Calculated shear modulus, bulk modulus and volume per atom of crystals that contain tin

The following table gives shear modulus, bulk modulus and volume per atom for 18 crystals that contain tin. The values were obtained with LDA, as implemented in GPAW 26.7.0.

| crystal | shear modulus (GPa) | bulk modulus (GPa) | volume per atom (Å³) |
|---|---|---|---|
| Ba2TiSnO6 (Fm-3m) | 112 | 180.5 | 12.9 |
| BaSrTiSnO6 (F-43m) | 109 | 183.5 | 12.6 |
| Sr2TiSnO6 (Fm-3m) | 107 | 186.2 | 12.2 |
| AlFe2Sn (Heusler) | 103 | 202.9 | 12.6 |
| BaSrZrSnO6 (F-43m) | 101 | 174.4 | 13.6 |
| Sc6InSnB2 (Fm-3m) | 69 | 91.5 | 19.0 |
| ScNi2Sn (Heusler) | 61 | 157.9 | 14.2 |
| Si7Sn (P-43m) | 54 | 87.1 | 21.2 |
| Si5Sn3 (P-4m2) | 43 | 71.4 | 24.5 |
| TiNi2Sn (Heusler) | 43 | 191.0 | 13.3 |
| SnS (rock salt) | 36 | 66.3 | 22.9 |
| LiAlSn (half-Heusler) | 35 | 51.0 | 21.0 |
| Cd2SnS3 (P-3m1) | 34 | 83.5 | 20.3 |
| MgCuPdSn (F-43m) | 32 | 121.5 | 15.6 |
| MgAgSn (half-Heusler) | 27 | 71.6 | 21.5 |
| SnSe2 (CdI2 type) | 20 | 38.2 | 24.5 |
| KSnBi (P6_3mc) | 14 | 24.3 | 35.7 |
| SnPb (P4/mmm) | 11 | 56.8 | 27.4 |

Of the crystals listed, Ba2TiSnO6 has the highest shear modulus (112 GPa) and SnPb the lowest (11 GPa). Crystals with a higher shear modulus mostly have a smaller volume per atom. Si5Sn3 and MgCuPdSn run against this tendency. The shear modulus is 43 GPa for Si5Sn3 and 32 GPa for MgCuPdSn, but the volume per atom of Si5Sn3, 24.5 Å³, is larger than that of MgCuPdSn, 15.6 Å³. A mean shear modulus of 107 GPa is found for the 4 crystals that contain oxygen, against 42 GPa for the remaining ones.

LDA usually gives volumes slightly smaller than measured, and so densities slightly too high. The calculations leave open whether all of these crystals can be made. Some of them have only been proposed on paper.